Listed below are the bulk modulus and longitudinal speed of sound of 11 crystals of space group P-6m2, as calculated with LDA in SIESTA 5.4.2.

```
crystal  bulk modulus (GPa)  longitudinal speed of sound (km/s)
MgZnSe2               63.05                                4.42
TiWSi2               188.84                                6.08
Zn3Pd                150.29                                4.87
TaCo6W               322.95                                6.28
Sn2SbBr               43.14                                3.32
HfWN2                346.73                                6.47
Ag3Pd                158.27                                4.41
Au3Pd                197.39                                3.70
ZrMoN2               316.98                                7.73
Sn2SbCl               44.91                                3.34
Sc3Hf                 74.73                                4.63
```

In most cases, the bulk modulus is higher where the longitudinal speed of sound is higher. Counter to the trend, Zn3Pd shows a bulk modulus of 150.29 GPa, which is lower than the 197.39 GPa found for Au3Pd, even though Zn3Pd has the higher longitudinal speed of sound (4.87 km/s against 3.70 km/s). Values of the bulk modulus range from 43.14 GPa for Sn2SbBr to 346.73 GPa for HfWN2. For the remaining crystals the mean bulk modulus is 131.09 GPa, whereas for the 3 crystals that contain tungsten it is 286.17 GPa.